Here we collect 13 crystals that contain strontium and list their volume per atom, formation energy and elastic constant C12. All values were calculated with PET-MAD-S 1.6, using UPET.

| crystal | structure | volume per atom (Å³) | formation energy (eV/atom) | C12 (GPa) |
|---|---|---|---|---|
| SrHgN | P4_2/mmc | 21.5 | -0.187 | 51.0 |
| SrLa2In | Heusler | 33.3 | -0.203 | 36.1 |
| SrTiZn6Ge3 | P-6 | 17.4 | -0.216 | 65.8 |
| BaSrIn6 | Fm-3m | 29.6 | -0.370 | 22.2 |
| SrZnAu5 | I-4m2 | 19.8 | -0.448 | 130.6 |
| SrGa2 | P6/mmm | 25.4 | -0.616 | 18.9 |
| SrMg2Sb2 | P-3m1 | 30.3 | -0.949 | 22.7 |
| SrHgBr3 | R3c | 35.8 | -1.581 | 21.8 |
| SrHgCl3 | R3c | 31.5 | -1.778 | 39.6 |
| SrMgS2 | R-3m | 22.3 | -2.043 | 41.5 |
| SrMgCl4 | R-3m | 24.8 | -2.329 | 43.6 |
| SrHgF3 | R3c | 19.0 | -2.795 | 59.0 |
| BaSrF4 | P4/nmm | 17.9 | -4.237 | 45.4 |

A larger volume per atom usually goes with a lower elastic constant C12 in this table. This is a tendency, and it has exceptions. A counterexample is SrLa2In, which has a larger volume per atom than SrGa2 (33.3 Å³ against 25.4 Å³) and still an elastic constant C12 that is higher (36.1 GPa against 18.9 GPa). Consider SrHgF3 59.0 GPa, SrHgCl3 39.6 GPa, SrHgBr3 21.8 GPa. One element is replaced by the next one down its group each time, and each time the elastic constant C12 goes down.